Calculated band gap, density and mean nearest-neighbour distance for crystals that contain sulfur

Using GPAW and r2SCAN, the band gap, density and mean nearest-neighbour distance were calculated for 7 crystals that contain sulfur, as listed in the table below.

```json
[
  {"crystal": "Li2S", "structure": "P6_3/mmc", "band gap (eV)": 3.61, "density (g/cm³)": 1.612, "mean nearest-neighbour distance (Å)": 2.3017},
  {"crystal": "NaGaS2", "structure": "I4/mcm", "band gap (eV)": 3.05, "density (g/cm³)": 3.228, "mean nearest-neighbour distance (Å)": 2.4981},
  {"crystal": "Ba3SrS4", "structure": "Pm-3m", "band gap (eV)": 2.60, "density (g/cm³)": 4.061, "mean nearest-neighbour distance (Å)": 3.1777},
  {"crystal": "Y4As2S3", "structure": "P-6m2", "band gap (eV)": 0.00, "density (g/cm³)": 4.348, "mean nearest-neighbour distance (Å)": 2.7464},
  {"crystal": "HfZnCu2S4", "structure": "I-4", "band gap (eV)": 1.53, "density (g/cm³)": 5.233, "mean nearest-neighbour distance (Å)": 2.3307},
  {"crystal": "ZnHgTeS", "structure": "Pmm2", "band gap (eV)": 0.24, "density (g/cm³)": 6.557, "mean nearest-neighbour distance (Å)": 2.5059},
  {"crystal": "AgBiS2", "structure": "R-3m", "band gap (eV)": 0.75, "density (g/cm³)": 7.094, "mean nearest-neighbour distance (Å)": 2.8027}
]
```

Crystals with a larger band gap mostly have a lower density. It does not hold for AgBiS2 and Y4As2S3. Here the crystal with the larger band gap, AgBiS2 (0.75 eV against 0.00 eV), is also the one whose density is higher (7.094 g/cm³ against 4.348 g/cm³). The band gap ranges from 0.00 eV for Y4As2S3 up to 3.61 eV for Li2S.